# Calculated formation energy, band gap and effective hole mass for crystals that contain silicon

I calculated the formation energy, band gap and effective hole mass of 8 crystals that contain silicon with PBEsol, using Quantum ESPRESSO 7.5, and collected the results in the following table. Unlike the other columns, the mean atomic mass did not come from the calculations, since it follows from the formula alone.

```
crystal                formation energy (eV/atom)  mean atomic mass (u)  band gap (eV)  hole mass (mₑ)
Si13Ge (Cm)                                  0.00                  31.3          0.456             0.2
HfSi5C6 (P3m1)                              -0.15                  32.6          1.086             0.5
TiSi3C4 (P-4m2)                             -0.15                  22.5          0.974             0.7
Zn2SiSnN4 (Pc)                              -0.45                  41.7          1.312             0.5
NbRhSi (half-Heusler)                       -0.67                  74.6          0.435             0.4
HfSi5N8 (F-43m)                             -1.11                  30.8          3.140             1.4
Na2Ga2Si3GeO12 (P1)                         -2.36                  26.7          3.917             3.3
SrLi2SiO4 (P3_121)                          -2.76                  24.2          4.712             3.3
```

When the crystals were compared, those with a larger band gap mostly also had a larger effective hole mass. Zn2SiSnN4 and TiSi3C4 went against this. With 1.312 eV, Zn2SiSnN4 had a larger band gap than TiSi3C4, which had 0.974 eV. Even so, the effective hole mass of Zn2SiSnN4, 0.5 mₑ, was smaller than that of TiSi3C4, 0.7 mₑ.